# The distance to the site's neighbours and substitution energy of some titanium-doped crystals that contain carbon

For 7 titanium-doped crystals that contain carbon, we worked out the distance to the site's neighbours and substitution energy. The method was SevenNet-l3i5, and the program was SevenNet 0.13.0. The table shows the values.

| crystal | crystal structure | defect | mean distance to neighbours (Å) | substitution energy (eV) |
|---|---|---|---|---|
| HfNbCN | R3m | Ti-doped, cell of 28 atoms | 2.224 | −1.2 |
| NbC | I4/mmm | Ti-doped, −0.8% biaxial strain in the (001) plane, cell of 32 atoms | 2.193 | −1.1 |
| TaNbC2 | P4/mmm | Ti-doped, cell of 32 atoms | 2.212 | −1.1 |
| TaNb2C3 | P2/m | Ti-doped, cell of 24 atoms | 2.221 | −0.9 |
| Hf3TaC2N2 | R-3m | Ti-doped, cell of 32 atoms | 2.253 | 0.3 |
| Hf5NbCN5 | P3m1 | Ti-doped, cell of 36 atoms | 2.291 | 0.3 |
| ZrHfC2 | R-3m | Ti-doped, cell of 28 atoms | 2.277 | 0.5 |

The substitution energy and the distance to the site's neighbours tend to rise together. A crystal with a higher substitution energy usually has a larger distance to the site's neighbours too. Compare Ti-doped NbC with Ti-doped HfNbCN. The substitution energy is higher for Ti-doped NbC (−1.1 eV) than for Ti-doped HfNbCN (−1.2 eV). But the distance to the site's neighbours of Ti-doped NbC (2.193 Å) is smaller than that of Ti-doped HfNbCN (2.224 Å). In the table, the distance to the site's neighbours ranges from 2.193 Å for Ti-doped NbC to 2.291 Å for Ti-doped Hf5NbCN5. So Ti-doped Hf5NbCN5 has the largest distance to the site's neighbours and Ti-doped NbC the smallest distance to the site's neighbours.